A table of sheets that contain molybdenum and their mean nearest-neighbour distance and electron affinity

We calculated the mean nearest-neighbour distance and electron affinity of 13 sheets that contain molybdenum. The method was rev-vdW-DF2, and the program was VASP. The results fill the table below.

| crystal | form | mean nearest-neighbour distance (Å) | electron affinity (eV) |
|---|---|---|---|
| WMo2Se6 | single layer | 2.54 | 3.948 |
| W2MoSe2S4 | single layer | 2.44 | 4.037 |
| WMoTe4 | 3 layers | 2.73 | 4.057 |
| WMoTe2Se2 | 2 layers | 2.60 | 4.068 |
| MoTe2 | turned 180°, Te over Mo | 2.73 | 4.083 |
| MoSeS | single layer | 2.45 | 4.233 |
| MoSe2 | 5 layers | 2.54 | 4.344 |
| WMoS4 | 2 layers | 2.41 | 4.387 |
| MoS2 | single layer | 2.41 | 4.389 |
| MoCl3 | 2 layers | 2.40 | 5.068 |
| CdMoTeO6 | 2 layers | 1.88 | 5.164 |
| MoSnO5 | 2 layers | 1.88 | 6.110 |
| MoO3 | 2 layers | 1.77 | 6.989 |

There is a clear trend. A larger electron affinity tends to come with a smaller mean nearest-neighbour distance. A few crystals may break it. MoTe2 and WMo2Se6 go against the trend. The electron affinity is 4.083 eV for MoTe2 and 3.948 eV for WMo2Se6. But the mean nearest-neighbour distance is 2.73 Å for MoTe2 and 2.54 Å for WMo2Se6, so it is larger for MoTe2. Similar electron affinity does not mean similar mean nearest-neighbour distance. MoCl3 and CdMoTeO6 show this, with an electron affinity of 5.068 eV and 5.164 eV but a mean nearest-neighbour distance of 2.40 Å and 1.88 Å.